## Point defects in crystals that contain magnesium: maximum gap near the Fermi level and maximum atomic spin moment

Here are 6 point defects in crystals that contain magnesium with their maximum gap near the Fermi level and maximum atomic spin moment. These values come from PBE+D4 calculations run in CP2K. Before these calculations, the structures had been relaxed with a different method, PBE.

| crystal | crystal structure | defect | max. gap near the Fermi level (eV) | max. spin moment of an atom (μB) |
|---|---|---|---|---|
| Mg2SiO4 | spinel | Ag-doped, cell of 56 atoms | 3.22 | 0.336 |
| MgZn2SeS2 | P3m1 | Mg vacancy, cell of 23 atoms | 1.86 | 0.000 |
| MgF2 | Imma | Bi-doped, cell of 24 atoms | 3.81 | 0.996 |
| Mg2ZnO3 | P-3m1 | N-doped, cell of 24 atoms | 2.08 | 0.639 |
| MgAl2O4 | R3m | N-doped, cell of 28 atoms | 3.13 | 0.792 |
| Mg5Zn2O7 | C2/m | Mg vacancy (site 3 of 3), cell of 41 atoms | 2.86 | 0.236 |

On the whole, maximum gap near the Fermi level and maximum atomic spin moment rise together here. Where the maximum gap near the Fermi level is larger, the maximum atomic spin moment is usually larger as well. Compare Ag-doped Mg2SiO4 with N-doped Mg2ZnO3. Although Ag-doped Mg2SiO4 has the larger maximum gap near the Fermi level, 3.22 eV against 2.08 eV, its maximum atomic spin moment of 0.336 μB is smaller than that of N-doped Mg2ZnO3, 0.639 μB. In this set, Bi-doped MgF2 has the largest maximum atomic spin moment, 0.996 μB, and the Mg vacancy in MgZn2SeS2 the smallest, 0.000 μB.